### Distance to the site's neighbours and change in volume per atom computed for tellurium-doped crystals

Here are 19 tellurium-doped crystals. For each I give the distance to the site's neighbours and change in volume per atom as I calculated them at the SevenNet-0 level with SevenNet.

```
crystal	crystal structure	defect	mean distance to neighbours (Å)	change in volume (%)
GeO2	P3_121	Te-doped, cell of 27 atoms	1.9888	5.6
GaIn2SbAs2	P3m1	Te-doped, cell of 24 atoms	2.9131	2.8
Cu2ZnSnSe4	I-42m	Te-doped, cell of 32 atoms	2.8899	2.8
Mg2SnPb3S6	P3m1	Te-doped, cell of 36 atoms	3.1281	1.7
CaSe	rock salt	Te-doped, cell of 32 atoms	3.0727	1.6
Al4Ga2As3P3	Pm	Te-doped, cell of 24 atoms	2.6728	1.6
Al2AsP	Pm	Te-doped, cell of 24 atoms	2.6589	1.5
Al3As2P	P3m1	Te-doped, +1.2% biaxial strain in the (0001) plane, cell of 24 atoms	2.6829	1.4
Zr5S8	R-3m	Te-doped, cell of 52 atoms	2.8699	1.3
ZnCdSe2	P3m1	Te-doped, cell of 36 atoms	2.7363	1.2
InAgSe2	P3m1	Te-doped, cell of 36 atoms	2.7300	1.1
AlInAsP	P3m1	Te-doped, cell of 36 atoms	2.8008	1.1
Al4In3As3P4	R3m	Te-doped, cell of 42 atoms	2.7059	0.9
AlIn2Sb3	I-4m2	Te-doped, cell of 30 atoms	2.9613	0.7
In2S3	R-3c	Te-doped, cell of 40 atoms	2.7074	0.7
Ga3SbAsP	P3m1	Te-doped, cell of 24 atoms	2.7132	0.5
Li2NbOsO6	R-3	Te-doped, cell of 40 atoms	1.9468	0.2
Al5SbAs4	I-4	Te-doped, cell of 40 atoms	2.7084	-0.1
Li6BiSb	R-3m	Te-doped, −0.5% biaxial strain in the (0001) plane, cell of 32 atoms	2.8278	-0.5
```

In this table, change in volume per atom does not follow distance to the site's neighbours in any consistent direction. The distance to the site's neighbours ranges from 1.9468 Å for Te-doped Li2NbOsO6 up to 3.1281 Å for Te-doped Mg2SnPb3S6.